## Selected films that contain sulfur: calculated electron affinity and band gap

This table contains calculated electron affinity and band gap for 6 films that contain sulfur. Method: PBE+D3. Code: GPAW 26.7.0. All calculations use structures previously relaxed with r2SCAN.

```
crystal         crystal structure    film  electron affinity (eV)  band gap (eV)
AgGaS2(110)                 I-42d   8.2 Å                     4.2          1.740
KBiS2(10-10)                 R-3m   4.8 Å                     3.3          0.461
CdHgSeS(11-20)                R3m   8.6 Å                     4.5          1.092
AlGaS3(001)                  C2/m  20.3 Å                     4.9          1.595
SnS2(001)                   Fd-3m  10.4 Å                     5.0          0.964
BiSI(010)                    Pnma   6.2 Å                     3.8          1.477
```

Sorting by band gap does not bring the values of electron affinity into any recognizable order. The electron affinity is largest for SnS2(001) and smallest for KBiS2(10-10), at 5.0 eV and 3.3 eV respectively.